Crystals of three elements, calculated product of resistivity and mean free path and density

Values of product of resistivity and mean free path and density for 13 crystals of three elements are given below. They were calculated with VASP at the PBE level. Unlike the other columns, the mean atomic mass follows directly from the formula.

```
crystal,structure,resistivity × mean free path (×10⁻¹⁶ Ω m²),density (g/cm³),mean atomic mass (u)
Co2PtRh,Cmmm,5.5,13.1,104
CoNi2Pt,R3m,5.9,12.4,93
TaNbP2,R-3m,6.0,8.6,84
MnFe2Ni,P3m1,6.0,8.7,56
Hf3CN2,Immm,9.5,13.3,96
Fe3PdN,Pm-3m,10.8,8.3,58
Al4CuIr,I422,11.3,6.5,61
TaMoN2,Pmm2,11.4,12.0,76
Li2AgPb,F-43m,13.3,7.1,82
CaCo2P2,I4/mmm,13.5,5.1,44
Sr2CdHg,Heusler,15.6,6.1,122
LaFe2Ge2,I4/mmm,16.3,7.6,79
Al3SbN2,P3m1,20.1,4.1,38
```

Where the product of resistivity and mean free path is larger, the density is mostly lower. Hf3CN2 and CoNi2Pt go against this tendency. Hf3CN2 has the larger product of resistivity and mean free path of the two (9.5 ×10⁻¹⁶ Ω m² against 5.9 ×10⁻¹⁶ Ω m²). Yet its density is higher: 13.3 g/cm³ against 12.4 g/cm³. Al3SbN2 has the largest product of resistivity and mean free path in the table, at 20.1 ×10⁻¹⁶ Ω m². Co2PtRh has the smallest, at 5.5 ×10⁻¹⁶ Ω m².